### Table of densities of states near the Fermi level for crystals of space group P-4m2

For 13 crystals of space group P-4m2, the densities of states near the Fermi level were calculated with r2SCAN in GPAW. The results follow. Prior to the calculations, each structure was relaxed using PBEsol. Mean atomic masses are taken from the formulas, not from the calculations.

```
crystal	mean atomic mass (u)	DOS within 0.2 eV of the Fermi level (states/eV per atom)
Mn4Co2SiSn	60.6	0.9
Mn4Co2SiPb	71.6	0.8
Mn2Au3Ir3	159.7	0.7
Na2MnCoAs2	51.6	0.6
Mn2Co3Au3	109.7	0.5
GaSbAs2	85.3	0.4
W7Mo	172.9	0.3
Ni2NCl	41.7	0.3
TaSiC2	58.3	0.2
B3SbP4	34.8	0.2
Si3C	24.1	0.1
Si3Pb	72.9	0.0
Ge3Sn	84.1	0.0
```

With almost equal mean atomic masses, 85.3 u for GaSbAs2 and 84.1 u for Ge3Sn, the two crystals still differ markedly in density of states near the Fermi level: 0.4 states/eV per atom against 0.0 states/eV per atom. The data give no clear trend of density of states near the Fermi level with mean atomic mass. Dividing the table by whether the crystals contain manganese gives 5 crystals with a mean density of states near the Fermi level of 0.7 states/eV per atom and a remainder with a mean of 0.2 states/eV per atom.